# Work function and density of states near the Fermi level of films that contain carbon

For each of 10 films that contain carbon, the table shows the work function and density of states near the Fermi level. These figures were computed with LDA, using SIESTA 5.4.2. Before these calculations, the structures had been relaxed with PBEsol.

| crystal | crystal structure | film | work function (eV) | DOS within 0.2 eV of the Fermi level (states/eV per atom) |
|---|---|---|---|---|
| Ti2Mo2CN(100) | I-4m2 | 8.4 Å | 3.80 | 0.738 |
| Zr2Hf2CN3(11-20) | P-3m1 | 7.9 Å | 3.26 | 0.554 |
| Zr2Hf2C3N(11-20) | R-3m | 4.9 Å | 3.33 | 0.477 |
| ZrTaC2(11-20) | R-3m | 6.4 Å | 3.63 | 0.446 |
| TaNbVC3(010) | Imm2 | 4.4 Å | 3.71 | 0.422 |
| Ti3CN2(10-10) | P-3m1 | 7.8 Å | 3.82 | 0.402 |
| ZrTiC2(11-20) | R-3m | 9.6 Å | 3.39 | 0.370 |
| TaC(110) | rock salt | 11.0 Å | 4.14 | 0.361 |
| Ta2NbC3(10-10) | P-3m1 | 5.4 Å | 4.32 | 0.361 |
| Hf2CN(010) | Pmmn | 4.5 Å | 2.64 | 0.311 |

Between the density of states near the Fermi level and the work function, this table shows no clear connection. Ti2Mo2CN(100) has the highest density of states near the Fermi level in the table, 0.738 states/eV per atom. The lowest density of states near the Fermi level belongs to Hf2CN(010), at 0.311 states/eV per atom.